### Computed density, Debye temperature, mean nearest-neighbour distance and estimated Vickers hardness for elemental crystals

Below are calculated density, Debye temperature, mean nearest-neighbour distance and estimated Vickers hardness for 6 elemental crystals. The values come from optB86b-vdW calculations run in VASP.

| crystal | density (g/cm³) | elastic Debye temperature (K) | mean nearest-neighbour distance (Å) | estimated Vickers hardness (GPa) |
|---|---|---|---|---|
| Sn (diamond) | 5.5 | 194 | 2.856 | 3.09 |
| Sn (P6_3/mmc) | 5.5 | 198 | 2.850 | 3.22 |
| Ge (diamond) | 5.0 | 329 | 2.496 | 6.29 |
| Ge (P6_3/mmc) | 5.0 | 325 | 2.491 | 6.15 |
| Si (diamond) | 2.3 | 627 | 2.362 | 9.36 |
| C (diamond) | 3.5 | 2205 | 1.546 | 77.75 |

In the table, Sn (diamond) has the lowest Debye temperature, 194 K, and C the highest, 2205 K. Ordered by estimated Vickers hardness, the crystals fall in exactly the same sequence as when ordered by Debye temperature.